Listed here are 9 tantalum-doped crystals with their substitution energy, maximum gap near the Fermi level and distance to the site's neighbours, calculated with r2SCAN+rVV10 in the unnamed code.

```
crystal    crystal structure                      defect  substitution energy (eV)  max. gap near the Fermi level (eV)  mean distance to neighbours (Å)
CaF2                fluorite  Ta-doped, cell of 24 atoms                     8.796                                6.70                             2.29
NbVO5                     Cm  Ta-doped, cell of 28 atoms                    −0.614                                2.04                             1.99
BiFeO3                   R3c  Ta-doped, cell of 40 atoms                    −2.882                                1.50                             2.03
Bi2SeO2               I4/mmm  Ta-doped, cell of 25 atoms                    −2.188                                1.25                             1.94
Si3PbC4                 P3m1  Ta-doped, cell of 32 atoms                    −3.599                                1.05                             2.05
Cu2ZnSnS4                I-4  Ta-doped, cell of 32 atoms                    −0.464                                0.75                             2.34
MgGeAs2                I-42d  Ta-doped, cell of 32 atoms                     0.797                                0.62                             2.48
TiSnSe2S2               P3m1  Ta-doped, cell of 24 atoms                     1.065                                0.32                             2.54
InSe                P6_3/mmc  Ta-doped, cell of 32 atoms                     5.403                                0.27                             2.58
```

The substitution energy ranges from −3.599 eV for Ta-doped Si3PbC4 to 8.796 eV for Ta-doped CaF2. The substitution energy and the distance to the site's neighbours tend to rise together.

For Ta-doped CaF2 and Ta-doped MgGeAs2 the order is not as expected. Ta-doped CaF2 has a higher substitution energy (8.796 eV against 0.797 eV) and a smaller distance to the site's neighbours (2.29 Å against 2.48 Å). Crystals that contain oxygen (3 of them) have a mean substitution energy of −1.895 eV, compared with 2.000 eV for the others.